## Calculated formation energy, lattice parameter c and mean nearest-neighbour distance for crystals of space group P2_1 that contain sulfur

The following table covers 10 crystals of space group P2_1 that contain sulfur and gives their formation energy, lattice parameter c and mean nearest-neighbour distance as calculated with MACE-MPA-0 in MACE 0.3.16. We take the mean atomic mass from the formula. It is not a calculation result.

| crystal | formation energy (eV/atom) | c (Å) | mean nearest-neighbour distance (Å) | mean atomic mass (u) |
|---|---|---|---|---|
| SiGeS4 | -0.39 | 5.969 | 2.1657 | 38.16 |
| Na5InSe2S2 | -1.02 | 7.981 | 2.6970 | 45.18 |
| NaAgGeS3 | -0.53 | 7.315 | 2.3642 | 49.95 |
| Co2GeSeS2 | -0.35 | 5.630 | 2.2940 | 55.60 |
| Zr2TeSO2 | -2.27 | 5.898 | 2.3099 | 62.35 |
| Pd2TeS3 | -0.16 | 6.128 | 2.4460 | 72.77 |
| MgCd2Se2S | -0.86 | 7.424 | 2.5506 | 73.19 |
| ZrHfTeSO2 | -2.30 | 5.968 | 2.2977 | 76.90 |
| CoAuAs2S2 | -0.24 | 5.946 | 2.3555 | 78.31 |
| Hf2TeSO2 | -2.31 | 6.000 | 2.2850 | 91.44 |

A larger mean nearest-neighbour distance usually goes with a larger lattice parameter c in this set. One exception is Zr2TeSO2 compared with SiGeS4. Its mean nearest-neighbour distance is larger (2.3099 Å against 2.1657 Å), while its lattice parameter c is smaller (5.898 Å against 5.969 Å). At 7.981 Å, the lattice parameter c of Na5InSe2S2 is the largest in the set. Co2GeSeS2 has the smallest, 5.630 Å.